# Films that contain nickel and their net spin moment per atom, mean nearest-neighbour distance and surface energy

Below are 6 films that contain nickel. The columns give their net spin moment per atom, mean nearest-neighbour distance and surface energy. These values come from r2SCAN calculations in the unnamed plane-wave code.

| crystal | crystal structure | film | net moment per atom (μB) | mean nearest-neighbour distance (Å) | surface energy (J/m²) |
|---|---|---|---|---|---|
| NiWO4(010) | P2/c | 5.6 Å | 0.3 | 1.807 | 1.014 |
| MnNiF6(11-20) | R-3 | 9.9 Å | 0.6 | 1.809 | 1.150 |
| Ni4PdPt2(11-20) | R3m | 6.6 Å | 0.7 | 2.464 | 2.031 |
| MnAl2Ni(110) | P4/mmm | 9.9 Å | 0.8 | 2.474 | 1.757 |
| FeCo4Ni4(001) | I4/mmm | 3.5 Å | 1.6 | 2.406 | 2.441 |
| FeNi(110) | P4/mmm | 8.7 Å | 1.8 | 2.477 | 2.569 |

The highest surface energy belongs to FeNi(110), with 2.569 J/m². The lowest belongs to NiWO4(010), with 1.014 J/m². The surface energy mostly grows with the net spin moment per atom. A few crystals may break this pattern. Compare MnAl2Ni(110) with Ni4PdPt2(11-20). The net spin moment per atom is larger for MnAl2Ni(110), at 0.8 μB against 0.7 μB. The surface energy of MnAl2Ni(110), 1.757 J/m², is nevertheless lower than that of Ni4PdPt2(11-20), 2.031 J/m².